The effective hole mass, formation energy and band gap of crystals of three elements, as calculated

Here are 13 crystals of three elements with their effective hole mass, formation energy and band gap, calculated with PBE using VASP. Only the mean atomic mass is not a result of the calculations, since it follows from the formula.

```
crystal           mean atomic mass (u)  hole mass (mₑ)  formation energy (eV/atom)  band gap (eV)
NbSbTe5 (Pm)                    121.81            0.41                      0.0652            0.5
MgPb3Se4 (R-3m)                 120.22            0.16                     -0.7052            0.4
LiInBr2 (P4/mmm)                 70.39            0.78                     -0.9935            1.2
Zr3HfSe8 (Amm2)                  90.33            0.27                     -1.0686            0.4
SnPbCl4 (R-3m)                   77.95            1.64                     -1.0855            3.0
CaSnS2 (R-3m)                    55.73            0.32                     -1.2500            1.3
YAl3N4 (Pm)                      28.23            1.80                     -1.2880            2.2
Sc3BN4 (Cmc2_1)                  25.21            1.15                     -1.3349            0.8
Tl3BrF2 (P-6m2)                 121.84            0.41                     -1.3957            2.0
Ta2Cd2O7 (Fd-3m)                 63.52            1.84                     -2.2577            2.0
MgWO4 (I4_1/amd)                 45.36            3.32                     -2.3366            4.5
TiZnO3 (R3c)                     32.25            2.02                     -2.3678            2.9
YCrO3 (Pnma)                     37.78            2.39                     -2.8240            1.2
```

Where the effective hole mass is larger, the formation energy tends to be lower. SnPbCl4 doesn't follow this. Its effective hole mass is larger than that of Tl3BrF2 (1.64 mₑ against 0.41 mₑ), yet its formation energy, -1.0855 eV/atom, is higher than the -1.3957 eV/atom of Tl3BrF2. Band gaps calculated with PBE are usually smaller than measured ones.